Crystals of space group Cc that contain sulfur: lattice parameter a, lattice parameter b and band gap

For 6 crystals of space group Cc that contain sulfur, the lattice parameter a, lattice parameter b and band gap were calculated in SIESTA with LDA. The results are tabulated here. The mean atomic mass is not a calculated result. It follows from the formula. As usual for LDA, the calculated band gaps are likely smaller than measured ones.

```
crystal   a (Å)    b (Å)  band gap (eV)  mean atomic mass (u)
InAgSeS  8.3217   8.3507            0.2                  83.4
GaAgSeS  8.1412   8.1703            0.7                  72.2
GaCuSeS  7.6295   7.6291            0.7                  61.1
ScAgSeS  8.0116   8.1033            1.5                  66.0
AlAgSeS  8.1069   8.1311            1.6                  61.5
Zn3SeS2  6.6466  11.5219            2.0                  56.5
```

- A larger lattice parameter a mostly goes with a higher mean atomic mass in this table.
- Compare AlAgSeS and ScAgSeS: lattice parameter an 8.1069 Å against 8.0116 Å, mean atomic mass 61.5 u against 66.0 u. Despite the larger lattice parameter a, AlAgSeS has the lower mean atomic mass.
- Down the group, in the series AlAgSeS 8.1069 Å, GaAgSeS 8.1412 Å, InAgSeS 8.3217 Å, the lattice parameter a increases step by step.